**Computed electron affinity and minimum direct gap of films with (11-20) faces**

We calculated electron affinity and minimum direct gap for 6 films with (11-20) faces. The method was r2SCAN, and the program was the unnamed code. The geometries used here were relaxed with PBEsol first.

| crystal | crystal structure | film | electron affinity (eV) | minimum direct gap (eV) |
|---|---|---|---|---|
| LaLuY2O6(11-20) | P3m1 | 3.7 Å | 1.39 | 3.41 |
| MgZnO2(11-20) | P3m1 | 6.5 Å | 3.29 | 2.57 |
| AlGa2BAs4(11-20) | P3m1 | 7.7 Å | 3.97 | 1.59 |
| RbCd4As3(11-20) | R-3m | 4.5 Å | 2.83 | 1.35 |
| In5As3N2(11-20) | R3m | 5.9 Å | 4.52 | 0.75 |
| AlAuTe2(11-20) | P3m1 | 6.6 Å | 4.71 | 0.59 |

LaLuY2O6(11-20) has the largest minimum direct gap in the table, at 3.41 eV. AlAuTe2(11-20) has the smallest, at 0.59 eV. Where the electron affinity is larger, the minimum direct gap is usually smaller.

The tendency does not hold for MgZnO2(11-20) and RbCd4As3(11-20). MgZnO2(11-20) has a larger electron affinity (3.29 eV vs. 2.83 eV). Its minimum direct gap is nonetheless larger (2.57 eV vs. 1.35 eV). The 3 crystals that contain arsenic have a mean minimum direct gap of 1.23 eV. The others average 2.19 eV.